# Poisson's ratio, density and volume per atom across crystals that contain oxygen

Here are 6 crystals that contain oxygen with their Poisson's ratio, density and volume per atom. The values come from r2SCAN calculations run in VASP.

```
crystal          structure  Poisson's ratio  density (g/cm³)  volume per atom (Å³)
TaInO4                P2/c             0.32              8.2                  12.2
BaSnO3    cubic perovskite             0.23              7.1                  14.1
MgTa2O6               C2/m             0.32              7.2                  12.4
Ca6Si2SO              C2/m             0.29              2.3                  24.4
ReMoO6                P4mm             0.28              5.8                  13.6
InAgO2                R-3m             0.38              7.1                  14.8
```

The largest volume per atom belongs to Ca6Si2SO (24.4 Å³), the smallest to TaInO4 (12.2 Å³). Volume per atom and density tend to move in opposite directions here. The crystals with a larger volume per atom mostly show a lower density.

InAgO2 and ReMoO6 go against this. InAgO2 has the larger volume per atom of the two (14.8 Å³ against 13.6 Å³), yet its density is higher: 7.1 g/cm³ against 5.8 g/cm³. Why is InAgO2 denser than ReMoO6 when its atoms take up more room? Its atoms are heavier on average, 63.7 u compared with 47.3 u. Since density is the mean atomic mass divided by the volume per atom, that is enough to explain it.